Calculated volume per atom and band gap of crystals of space group R-3

This table contains volume per atom and band gap of 11 crystals of space group R-3, computed at the r2SCAN level with VASP 6.6.1. The mean atomic mass was obtained from the formula, not from the calculations.

| crystal | volume per atom (Å³) | mean atomic mass (u) | band gap (eV) |
|---|---|---|---|
| LiPF6 | 10.482 | 19.0 | 9.17 |
| Li8PtO6 | 8.414 | 23.1 | 2.59 |
| Sc2AlRuO6 | 10.618 | 31.4 | 0.59 |
| NaNbO3 | 12.755 | 32.8 | 4.56 |
| TiNbAl10 | 15.953 | 34.2 | 0.00 |
| Al10CuW | 15.190 | 43.1 | 0.00 |
| Na2WSnO6 | 11.702 | 44.5 | 3.40 |
| Sr2LaRuO6 | 14.800 | 51.1 | 1.09 |
| La2MgBiO6 | 14.113 | 60.7 | 0.00 |
| BaSbO3 | 15.211 | 61.4 | 0.93 |
| LuSbO3 | 15.171 | 68.9 | 3.41 |

TiNbAl10 shows the largest volume per atom of the table and Li8PtO6 the smallest. In general, the mean atomic mass is higher where the volume per atom is larger.

An exception is seen for TiNbAl10 and La2MgBiO6: TiNbAl10 has the larger volume per atom of the two (15.953 Å³ against 14.113 Å³), yet its mean atomic mass is lower (34.2 u against 60.7 u). A second departure is seen between Al10CuW and Sr2LaRuO6. The volume per atom is larger for Al10CuW (15.190 Å³) than for Sr2LaRuO6 (14.800 Å³), whereas the mean atomic mass is lower for Al10CuW (43.1 u) than for Sr2LaRuO6 (51.1 u). For Al10CuW and LuSbO3, the values of volume per atom lie close together (15.190 Å³, 15.171 Å³), whereas those of mean atomic mass do not (43.1 u, 68.9 u).